**Effective electron masses of crystals of two elements: Calculated Values**

For 19 crystals of two elements, the effective electron masses were calculated with PBE+D3(BJ) using VASP, and the table gives the results. Of the quantities shown, the mean atomic mass is the one set by the formula alone.

| crystal | mean atomic mass (u) | electron mass (mₑ) |
|---|---|---|
| Se5S (C2) | 71.2 | 0.15 |
| HgO (P3_121) | 108.3 | 1.89 |
| CdI2 (P3m1) | 122.1 | 0.74 |
| Se2S (C2) | 63.3 | 0.20 |
| TiBr4 (C2/c) | 73.5 | 3.58 |
| TaCl4 (C2/m) | 64.5 | 2.22 |
| GaSe (P6_3mc) | 74.3 | 0.10 |
| InBr3 (C2/m) | 88.6 | 0.37 |
| Al2Se3 (P-3m1) | 58.2 | 0.26 |
| GeS2 (P4_2/nmc) | 45.6 | 0.22 |
| Ta2Se5 (Pmmn) | 108.1 | 0.52 |
| Sb2S3 (Pnma) | 67.9 | 0.52 |
| Se8S (P1) | 73.8 | 0.12 |
| TeO2 (Pbca) | 53.2 | 0.51 |
| H2O (I4_1/amd) | 6.0 | 0.45 |
| AlSb (wurtzite) | 74.4 | 0.16 |
| SiO2 (I4/mcm) | 20.0 | 0.47 |
| Bi2Se3 (Pnma) | 131.0 | 0.26 |
| SnSe2 (CdI2 type) | 92.2 | 0.26 |

In this table, the mean atomic mass and the effective electron mass show no clear relation. For TiBr4, the mean atomic mass is 73.5 u and the effective electron mass 3.58 mₑ. For Se8S, these are 73.8 u and 0.12 mₑ, close in the first but not in the second.